We use GPAW with PW91 to calculate the minimum direct gap, volume per atom and formation energy of 6 crystals that contain silver. The table shows the results. The column for mean atomic mass needs no calculation, since the formula alone determines it.

| crystal | minimum direct gap (eV) | mean atomic mass (u) | volume per atom (Å³) | formation energy (eV/atom) |
|---|---|---|---|---|
| Ca2InAgO4 (P4/mmm) | 1.8 | 46 | 17.3 | −1.705 |
| Sr2InAgO4 (P4/mmm) | 1.7 | 58 | 18.1 | −1.815 |
| Ba2InAgO4 (P4/mmm) | 1.5 | 70 | 19.1 | −1.845 |
| K5AgS3 (P-62m) | 1.3 | 44 | 33.4 | −0.853 |
| K5AgSe3 (P-62m) | 1.1 | 60 | 37.2 | −0.883 |
| K5AgTe3 (P-62m) | 1.2 | 76 | 44.3 | −0.818 |

The volume per atom and the minimum direct gap mostly move in opposite directions: a larger volume per atom usually comes with a smaller minimum direct gap. K5AgTe3 does not follow this trend. Its volume per atom is larger than that of K5AgSe3 (44.3 Å³ against 37.2 Å³), but its minimum direct gap is larger (1.2 eV against 1.1 eV). For the minimum direct gap, we find a mean of 1.7 eV among the 3 crystals that contain indium and a mean of 1.2 eV among the others.

The calculations leave open whether each crystal can be made. Some of them are known only on paper.